## A table of change in volume per atom, density of states near the Fermi level and distance to the site's neighbours for point defects in crystals that contain nitrogen

The table below collects the change in volume per atom, density of states near the Fermi level and distance to the site's neighbours for 13 point defects in crystals that contain nitrogen, computed with PBE in Quantum ESPRESSO 7.5.

```
crystal   crystal structure                      defect  change in volume (%)  DOS within 0.4 eV of the Fermi level (states/eV per atom)  mean distance to neighbours (Å)
B3PN2                  P3m1                       25% O                  -0.3                                                      0.065                            1.810
Zr2HfN3              I4/mmm   H-doped, cell of 30 atoms                  -0.1                                                      0.332                            2.313
MoN                  P6_3mc                     12.5% B                   1.1                                                      0.485                            2.189
Hf2TiCN2               P3m1                      25% Zr                   0.7                                                      0.309                            2.310
HfTi4CN4                R3m                      25% Se                  14.5                                                      0.435                            2.672
HfNb5N6               P-6m2                     16.7% O                   0.8                                                      0.291                            2.301
HfN               rock salt  Nb-doped, cell of 54 atoms                  -0.2                                                      0.297                            2.307
HfTiBN                  R3m                      25% Se                   6.6                                                      0.370                            2.487
Zr5C2N3                R-3m                       25% P                   3.9                                                      0.297                            2.624
NbMoCN                  R3m                     14.3% O                   0.5                                                      0.403                            2.402
Ti2N               I4_1/amd   H-doped, cell of 30 atoms                  -0.6                                                      0.600                            2.097
ZrN               rock salt                     6.25% P                   3.3                                                      0.331                            2.455
TiN               rock salt                     6.25% O                   0.4                                                      0.415                            2.230
```

Nothing in the table has a change in volume per atom above that of HfTi4CN4 with 25% Se, 14.5 %, or below that of H-doped Ti2N, -0.6 %. On the whole, change in volume per atom and distance to the site's neighbours go up together, in the sense that crystals whose change in volume per atom is larger mostly have a larger distance to the site's neighbours. Not every pair fits. With 1.1 %, MoN with 12.5% B has a larger change in volume per atom than H-doped Zr2HfN3 (-0.1 %), and still its distance to the site's neighbours of 2.189 Å is smaller than that of H-doped Zr2HfN3, 2.313 Å. If we take just the 4 crystals that contain carbon, their change in volume per atom averages 4.9 %, against 1.2 % for the other crystals.